Calculated values of band gaps for crystals that contain antimony

The table lists 9 crystals that contain antimony together with their band gaps, calculated with RPBE in Quantum ESPRESSO. The geometries on which these values rest were obtained by relaxation with PBE. The column of mean atomic masses does not derive from the calculations. It follows from the composition given by the formula.

| crystal | band gap (eV) | mean atomic mass (u) |
|---|---|---|
| Li5SbO5 (C2/m) | 3.1 | 21.50 |
| AlBSbAs (P3m1) | 0.6 | 58.62 |
| BaCd2Sb2 (P-3m1) | 0.0 | 121.13 |
| Al2SbAs (R3m) | 0.4 | 62.66 |
| Pt3Sb2Se2 (I2_13) | 0.0 | 140.96 |
| In2SbP (P-4m2) | 0.0 | 95.59 |
| AlSbO4 (P3_121) | 2.9 | 35.46 |
| Ga2SbP (Pmn2_1) | 0.0 | 73.05 |
| K3SbTe4 (R3c) | 0.5 | 93.68 |

Crystals with a larger band gap tend to have a lower mean atomic mass. An exception is K3SbTe4 compared with Al2SbAs. Although K3SbTe4 has the larger band gap, 0.5 eV against 0.4 eV, its mean atomic mass of 93.68 u is higher than the 62.66 u of Al2SbAs.